The table lists density of states near the Fermi level, work function and mean nearest-neighbour distance for 18 films that contain tungsten, calculated at the PBE level with Quantum ESPRESSO 7.5.

```
crystal        crystal structure                     film  DOS within 0.2 eV of the Fermi level (states/eV per atom)  work function (eV)  mean nearest-neighbour distance (Å)
WSiC2(11-20)                 R3m                    9.3 Å                                                      0.402                 4.6                                1.905
RuWO4(100)                  Cmmm                    3.4 Å                                                      1.028                 5.9                                1.928
VWN2(11-20)                P-6m2                    5.7 Å                                                      0.682                 4.5                                2.014
WN(11-20)                WC type                    4.3 Å                                                      0.672                 4.4                                2.113
Ca2WN2(010)                 C2/m                   10.3 Å                                                      0.463                 3.1                                2.121
WMo2N3(11-20)                  –    9 Å, W at the surface                                                      0.648                 4.6                                2.122
NbWCN(11-20)                P3m1                    8.8 Å                                                      0.526                 4.3                                2.129
WP2(100)                    C2/m                    7.4 Å                                                      0.538                 4.7                                2.435
WMo6(110)                   C2/m                    4.3 Å                                                      1.173                 4.3                                2.473
NbWSi4(010)                 Cmmm                    8.0 Å                                                      0.430                 4.3                                2.548
Ta2WSi6(001)                   –  13 Å, Ta at the surface                                                      0.580                 4.1                                2.549
WMo(100)                    Cmmm                    6.4 Å                                                      1.256                 4.0                                2.608
WMo4(100)                   C2/m                    6.5 Å                                                      1.075                 4.2                                2.609
WMo3(110)                 P4/mmm                    9.0 Å                                                      0.910                 4.6                                2.667
NbW2Mo2(100)                   –  13 Å, Nb at the surface                                                      0.775                 3.6                                2.701
TaW2Mo2(100)                   –  13 Å, Ta at the surface                                                      0.722                 3.8                                2.703
NbW(001)                    Cmme                    9.2 Å                                                      0.725                 4.5                                2.746
TaW(110)               CsCl type                   11.5 Å                                                      0.798                 4.8                                2.768
```

The work functions span 3.1 eV (Ca2WN2(010)) to 5.9 eV (RuWO4(100)). In this set, mean nearest-neighbour distances and work functions vary without any clear connection. Ca2WN2(010) and WMo2N3(11-20) have nearly the same mean nearest-neighbour distance (2.121 Å and 2.122 Å) but clearly different work functions (3.1 eV and 4.6 eV).